Crystals of four elements: volume per atom, net spin moment per atom and band gap on the k-point mesh

Calculations with PBE+U in VASP 6.6.1 gave the volume per atom, net spin moment per atom and band gap on the k-point mesh of 14 crystals of four elements shown in the table. Zero stands for any gap under 0.1 eV. Mean atomic masses are obtained from the formulas and are independent of the calculations.

| crystal | mean atomic mass (u) | volume per atom (Å³) | net moment per atom (μB) | gap on the k-point mesh (eV) |
|---|---|---|---|---|
| Gd5In11Fe4Ni2 (Cmmm) | 109 | 21.5 | 1.326 | 0.00 |
| Gd2Ga6AuSi4 (R-3m) | 80 | 20.6 | 1.112 | 0.00 |
| Eu2IrRuGe2 (Pmc2_1) | 124 | 20.4 | 2.379 | 0.00 |
| Ba5CoPb3O12 (Cm) | 74 | 17.8 | 0.143 | 0.48 |
| CsKV2F8 (P4/nmm) | 35 | 16.4 | 0.000 | 2.44 |
| KNa2VO3 (Pnma) | 26 | 15.8 | 0.000 | 0.93 |
| RbMgMnF6 (Imma) | 31 | 15.8 | 0.000 | 1.98 |
| BaCo2Ge2O7 (Cmcm) | 43 | 15.7 | 0.000 | 2.23 |
| K2MnCoF6 (P2_1/m) | 31 | 14.7 | 0.000 | 3.33 |
| Sr3VMnO6 (R-3c) | 42 | 14.0 | 0.364 | 1.33 |
| Co2WMoO8 (C2/m) | 44 | 13.8 | 0.500 | 2.49 |
| SrFe2P2O8 (R-3) | 30 | 12.1 | 0.615 | 0.35 |
| Cr2InBiO6 (R3) | 52 | 12.1 | 0.600 | 1.78 |
| FeAgSi2O6 (C2/c) | 32 | 11.5 | 0.000 | 1.95 |

For the 3 entries that contain fluorine, the mean net spin moment per atom is 0.000 μB. It is 0.640 μB for all other entries. In most cases, the larger the band gap on the k-point mesh, the smaller the net spin moment per atom. One exception: band gap on the k-point mesh is 2.49 eV for Co2WMoO8 and 0.93 eV for KNa2VO3, while net spin moment per atom is 0.500 μB for Co2WMoO8 and 0.000 μB for KNa2VO3, so the net spin moment per atom of Co2WMoO8 is larger despite its larger band gap on the k-point mesh.